### Table of defect formation energy, outward shift of the neighbours and maximum shift of a host atom for point defects in crystals that contain silicon

The table lists the calculated defect formation energy, outward shift of the neighbours and maximum shift of a host atom of 13 point defects in crystals that contain silicon, obtained with PET-OMat-S in UPET.

| crystal | crystal structure | defect | defect formation energy (eV) | mean outward shift of neighbours (Å) | max. shift of a host atom (Å) |
|---|---|---|---|---|---|
| Si5Sn | P3m1 | Sn vacancy, cell of 23 atoms | 2.21 | -0.5 | 0.7 |
| Si | P6_3/mmc | Si vacancy, cell of 47 atoms | 3.60 | -0.3 | 0.3 |
| Si4GeSnC4 | P3m1 | C vacancy (site 3 of 4), cell of 29 atoms | 3.30 | -0.1 | 0.6 |
| SiO2 | P4_2/mnm | O vacancy, −3.6% biaxial strain in the (001) plane, cell of 23 atoms | 2.29 | -0.1 | 0.2 |
| HfPtSi | Pnma | Si vacancy, cell of 23 atoms | 2.37 | -0.1 | 0.1 |
| Si5Ge4Sn3 | P3m1 | Si-on-Ge antisite (site 2 of 4), cell of 36 atoms | 0.11 | -0.1 | 0.1 |
| SiGe3 | C2/m | Si-on-Ge antisite (site 2 of 2), +0.8% biaxial strain in the (100) plane, cell of 32 atoms | 0.04 | 0.0 | 0.0 |
| Si3Ge3N8 | P3 | N vacancy (site 3 of 8), cell of 27 atoms | 4.81 | 0.0 | 0.1 |
| PdPtSi2 | P2_1/m | Si vacancy (site 1 of 2), cell of 31 atoms | 0.96 | 0.0 | 0.1 |
| SiC | P6_3mc | C vacancy (site 1 of 3), cell of 47 atoms | 3.05 | 0.1 | 0.1 |
| Si4GeSn2C5 | P3m1 | Si vacancy (site 1 of 4), cell of 35 atoms | -0.76 | 0.1 | 0.4 |
| CoNi3Si8 | Pmmm | Ni-on-Si antisite (next to 4 Ni), cell of 24 atoms | -0.14 | 0.2 | 0.3 |
| Mg2SiSnN4 | I-4 | Si vacancy, cell of 31 atoms | 11.32 | 0.4 | 0.4 |

Here maximum shift of a host atom gives no clear indication of defect formation energy. Of the crystals listed, the Si vacancy in Mg2SiSnN4 has the highest defect formation energy (11.32 eV) and the Si vacancy in Si4GeSn2C5 the lowest defect formation energy (-0.76 eV).